# The mean nearest-neighbour distance and band gap of crystals of space group R3m

CP2K was used to compute the mean nearest-neighbour distance and band gap of 15 crystals of space group R3m with PBE+D4. The table collects the results. One column needs no calculation. The mean atomic mass comes straight from the formula.

```
crystal    mean nearest-neighbour distance (Å)  mean atomic mass (u)  band gap (eV)
In2SbAs                                  2.704                   107            0.0
BiTe3                                    3.179                   148            0.0
In2AsP                                   2.585                    84            0.0
As2Te2O                                  2.615                    84            0.0
In4SbAsP2                                2.609                    90            0.0
AlGaSbN                                  2.114                    58            0.0
Hg2BrN                                   2.361                   124            0.0
GaTlP2                                   2.425                    84            0.0
InTlP2                                   2.575                    95            0.0
GaBAs2                                   2.179                    58            0.3
As2Te2S                                  2.731                    87            0.4
B4SbAsP2                                 1.997                    38            0.4
AlInAs2                                  2.513                    73            0.4
AlTlP2                                   2.419                    73            0.5
ZnTe                                     2.646                    96            1.3
```

BiTe3 has the largest mean nearest-neighbour distance in the table, at 3.179 Å. B4SbAsP2 has the smallest, at 1.997 Å. There is a clear trend. A larger mean nearest-neighbour distance tends to come with a higher mean atomic mass. A few crystals may break it. As2Te2O and Hg2BrN go against the trend. The mean nearest-neighbour distance is 2.615 Å for As2Te2O and 2.361 Å for Hg2BrN. But the mean atomic mass is 84 u for As2Te2O and 124 u for Hg2BrN, so it is lower for As2Te2O. The mean nearest-neighbour distance climbs steadily in the series AlTlP2 2.419 Å, GaTlP2 2.425 Å, InTlP2 2.575 Å. Each step replaces one element with the next one down the same group.